Net spin moments per atom in crystals of two elements from calculations

For 17 crystals of two elements, the net spin moments per atom were calculated with LDA. The calculations were done in CP2K. The table shows the results. The crystal structures had been relaxed with rev-vdW-DF2 before these calculations. The mean atomic mass depends only on the chemical formula. It is therefore not a calculated property.

```
crystal  structure  net moment per atom (μB)  mean atomic mass (u)
FeSe          Cmme                     0.000                 67.41
FeTe          Cmme                     0.000                 91.72
TiCl3          R-3                     0.250                 38.55
FeS          P-62c                     0.413                 43.95
NiI2          R-3m                     0.659                104.16
NiBr2    CdI2 type                     0.663                 72.83
CrBr3          R-3                     0.750                 72.93
CrCl3          R-3                     0.750                 39.59
CrTe2        P-3m1                     0.811                102.40
CrTe2         Pa-3                     0.865                102.40
CoCl2         R-3m                     1.000                 43.28
MnCl3          R-3                     1.000                 40.32
FeTe        P4/nmm                     1.153                 91.72
FeCl2         R-3m                     1.333                 42.25
FeBr2    CdI2 type                     1.333                 71.88
CrBr2    CdI2 type                     1.333                 70.60
MnCl2         R-3m                     1.667                 41.95
```

The net spin moment per atom of NiI2 (0.659 μB) is almost equal to that of NiBr2 (0.663 μB). Yet the mean atomic mass differs clearly, with 104.16 u for NiI2 and 72.83 u for NiBr2. The net spin moment per atom does not show a clear connection to the mean atomic mass here.